Density and mean nearest-neighbour distance, crystals of space group P4/nmm that contain tellurium

The density and mean nearest-neighbour distance of 13 crystals of space group P4/nmm that contain tellurium were calculated with PET-OMat-S, using UPET 0.3.1, and are given in the table.

```json
[
  {"crystal": "ThBiTe", "density (g/cm³)": 9.98, "mean nearest-neighbour distance (Å)": 3.261},
  {"crystal": "ZrGeTe", "density (g/cm³)": 7.35, "mean nearest-neighbour distance (Å)": 2.871},
  {"crystal": "ZrSnTe", "density (g/cm³)": 7.56, "mean nearest-neighbour distance (Å)": 3.022},
  {"crystal": "ZrSiTe", "density (g/cm³)": 5.84, "mean nearest-neighbour distance (Å)": 2.792},
  {"crystal": "LaTeCl", "density (g/cm³)": 5.80, "mean nearest-neighbour distance (Å)": 3.124},
  {"crystal": "ThSbTe", "density (g/cm³)": 8.83, "mean nearest-neighbour distance (Å)": 3.240},
  {"crystal": "CuBiTeO", "density (g/cm³)": 8.65, "mean nearest-neighbour distance (Å)": 2.517},
  {"crystal": "SnPbTe2", "density (g/cm³)": 7.05, "mean nearest-neighbour distance (Å)": 3.207},
  {"crystal": "Sn2TeSe", "density (g/cm³)": 6.07, "mean nearest-neighbour distance (Å)": 3.020},
  {"crystal": "NaCuTe", "density (g/cm³)": 5.17, "mean nearest-neighbour distance (Å)": 2.871},
  {"crystal": "KLiTe", "density (g/cm³)": 3.16, "mean nearest-neighbour distance (Å)": 3.100},
  {"crystal": "Cd2TeSe", "density (g/cm³)": 6.77, "mean nearest-neighbour distance (Å)": 2.856},
  {"crystal": "KCuTe", "density (g/cm³)": 4.62, "mean nearest-neighbour distance (Å)": 2.972}
]
```

Mean nearest-neighbour distance is largest for ThBiTe (3.261 Å) and smallest for CuBiTeO (2.517 Å). In this set, density does not follow mean nearest-neighbour distance in any clear way.